Mean nearest-neighbour distance and formation energy, calculated with PBEsol in VASP 6.6.1, for 8 crystals of space group P4mm that contain tin. Values are below. Mean atomic mass was taken from the chemical formula. No calculation involved.

| crystal | mean nearest-neighbour distance (Å) | mean atomic mass (u) | formation energy (eV/atom) |
|---|---|---|---|
| MgSnO3 | 2.007 | 38.2 | −1.8293 |
| Ba2TiSnO6 | 2.136 | 53.7 | −2.7712 |
| Sr2SnPbO6 | 2.180 | 59.7 | −1.9951 |
| Nb2SnPb3O9 | 2.113 | 71.3 | −1.8905 |
| BaHfSnPbO6 | 2.191 | 73.8 | −2.4998 |
| Ni3Ag3Sn2 | 2.646 | 92.1 | −0.0534 |
| AgSn | 2.934 | 113.3 | 0.0187 |
| ZnIrRuSn | 2.657 | 119.3 | −0.0813 |

AgSn has the largest mean nearest-neighbour distance in the table, 2.934 Å. MgSnO3 has the smallest, 2.007 Å. Crystals with a higher mean atomic mass mostly have a larger mean nearest-neighbour distance too. Not without exceptions. Compare Nb2SnPb3O9 and Ba2TiSnO6. Nb2SnPb3O9 has the higher mean atomic mass, 71.3 u against 53.7 u. But its mean nearest-neighbour distance is smaller, 2.113 Å against 2.136 Å.

Whether each of these crystals can be made is open. These calculations don't answer it, and some crystals exist only on paper.